Table of computed density, volume per atom and formation energy for crystals of space group I4/mmm

Below we give the density, volume per atom and formation energy for 15 crystals of space group I4/mmm, as calculated with PBEsol in the unnamed plane-wave code. The mean atomic mass does not come from the calculations but follows directly from the formula.

| crystal | density (g/cm³) | mean atomic mass (u) | volume per atom (Å³) | formation energy (eV/atom) |
|---|---|---|---|---|
| Sr2As | 4.385 | 83 | 31.578 | -0.888 |
| MnFe2Pt5 | 16.836 | 143 | 14.080 | -0.183 |
| FeCoPt6 | 18.797 | 161 | 14.193 | -0.116 |
| TiAl2Mo | 5.407 | 49 | 15.184 | -0.322 |
| CaCu2Ge2 | 6.136 | 62 | 16.910 | -0.418 |
| Hf2NbN3 | 12.217 | 82 | 11.144 | -1.653 |
| LaRu2Si2 | 7.596 | 79 | 17.367 | -0.895 |
| TaVGe | 10.636 | 102 | 15.847 | -0.151 |
| Zr2Cu | 7.283 | 82 | 18.696 | -0.139 |
| NbW8 | 18.190 | 174 | 15.860 | -0.031 |
| Li2YB2C | 3.014 | 23 | 12.528 | -0.180 |
| AlHg2 | 11.491 | 143 | 20.624 | 0.085 |
| BaAl2Ga2 | 4.890 | 66 | 22.464 | -0.370 |
| NiCu3 | 9.392 | 62 | 11.021 | 0.012 |
| ZnPb2H6 | 8.011 | 54 | 11.189 | 0.344 |

FeCoPt6 has the highest density in the table (18.797 g/cm³), and Li2YB2C has the lowest density (3.014 g/cm³). The density and the mean atomic mass follow a common trend: where the density is higher, the mean atomic mass is usually higher too.

One exception is ZnPb2H6: its density is higher than that of Sr2As (8.011 g/cm³ against 4.385 g/cm³), yet its mean atomic mass is lower (54 u against 83 u). The lower density of Sr2As compared with ZnPb2H6, despite its heavier atoms, follows from the room those atoms take up: the volume per atom is 31.578 Å³ for Sr2As and 11.189 Å³ for ZnPb2H6. Density is mean atomic mass over volume per atom. The trend also fails for NiCu3 relative to Zr2Cu. For NiCu3 we obtain a density of 9.392 g/cm³ and a mean atomic mass of 62 u, and for Zr2Cu the values are 7.283 g/cm³ and 82 u. Thus NiCu3 has the higher density but the lower mean atomic mass. Zr2Cu contains heavier atoms than NiCu3 yet has the lower density. The reason is the space each atom occupies, 18.696 Å³ for Zr2Cu against 11.021 Å³ for NiCu3, because density is the mean atomic mass divided by this volume.